# Table of ionisation energy, electron affinity and band gap for films that contain oxygen

The ionisation energy, electron affinity and band gap of 15 films that contain oxygen are collected here. Each value is the result of a calculation with r2SCAN in VASP. The structures come from an earlier relaxation with PBEsol.

```
crystal	crystal structure	film	ionisation energy (eV)	electron affinity (eV)	band gap (eV)
SrO(110)	rock salt	5.4 Å	2.90	1.4	1.46
ZrHfO4(001)	P2_1	10.5 Å	3.89	1.2	2.69
Bi2O3(0001)	R-3c	9.2 Å	4.11	1.7	2.37
LaYO3(11-20)	P3m1	7.6 Å	4.34	1.0	3.38
NaHO(010)	P2_1/m	8.4 Å	4.44	1.1	3.31
Ba2YNbO6(110)	–	9 Å, O at the surface	5.50	2.7	2.76
Hf2WO6(010)	–	8 Å, W at the surface	5.77	3.7	2.04
LiGaO2(001)	I4_1/amd	10.7 Å	5.83	3.7	2.17
MgO(11-20)	wurtzite	9.9 Å	5.92	2.2	3.76
TiO2(001)	–	7 Å, Ti at the surface	5.95	4.1	1.90
TaAgO3(11-20)	R-3c	8.2 Å	5.95	3.8	2.16
MgGaInO4(11-20)	R3m	5.0 Å	6.03	3.9	2.09
Ti3Se2O4(001)	–	7 Å, Se at the surface	6.43	5.6	0.83
In2O3(0001)	R-3c	9.7 Å	6.81	4.9	1.94
NbInO4(001)	P2/c	7.7 Å	6.83	3.7	3.12
```

There is a broad trend in the table. A higher ionisation energy tends to go with a larger electron affinity, though not in every case. Not every crystal fits. NbInO4(001) has the higher ionisation energy (6.83 eV, against 5.95 eV for TiO2(001)) but the smaller electron affinity (3.7 eV, against 4.1 eV). LaYO3(11-20) and SrO(110) form a further exception. For LaYO3(11-20) the ionisation energy is 4.34 eV and for SrO(110) it is 2.90 eV, so LaYO3(11-20) has the higher ionisation energy. Even so, the electron affinity of LaYO3(11-20), 1.0 eV, is smaller than that of SrO(110), 1.4 eV. Of the crystals listed, 3 contain indium. Their mean ionisation energy is 6.56 eV, while the remaining crystals average 5.09 eV.